# Films with (11-20) faces that contain oxygen, calculated ionisation energy, band gap and electron affinity

For 9 films with (11-20) faces that contain oxygen, the table gives the ionisation energy, band gap and electron affinity, as calculated with r2SCAN in VASP. Structural relaxation was done separately, with PBEsol.

| crystal | crystal structure | film | ionisation energy (eV) | band gap (eV) | electron affinity (eV) |
|---|---|---|---|---|---|
| La2ScAlO6(11-20) | R-3 | 8.3 Å | 6.1 | 4.07 | 2.0 |
| CdO(11-20) | wurtzite | 3.6 Å | 6.2 | 1.58 | 4.6 |
| Ag6TeO6(11-20) | R-3 | 10.3 Å | 5.2 | 0.53 | 4.7 |
| Y2ScAlO6(11-20) | P-6m2 | 7.0 Å | 5.3 | 3.70 | 1.6 |
| Al2O3(11-20) | R-3c | 4.8 Å | 7.0 | 3.63 | 3.4 |
| MgZnO2(11-20) | P3m1 | 9.8 Å | 6.0 | 2.60 | 3.4 |
| TaAgO3(11-20) | R-3c | 10.9 Å | 5.7 | 2.23 | 3.5 |
| MgO(11-20) | wurtzite | 9.9 Å | 5.9 | 3.76 | 2.2 |
| Y3Al3Se2O7(11-20) | – | 8 Å, Se at the surface | 7.3 | 3.03 | 4.3 |

Electron affinity and band gap mostly run opposite: a larger electron affinity usually means a smaller band gap. La2ScAlO6(11-20) and Y2ScAlO6(11-20) go against this. La2ScAlO6(11-20) has the larger electron affinity (2.0 eV against 1.6 eV), yet its band gap is larger: 4.07 eV against 3.70 eV.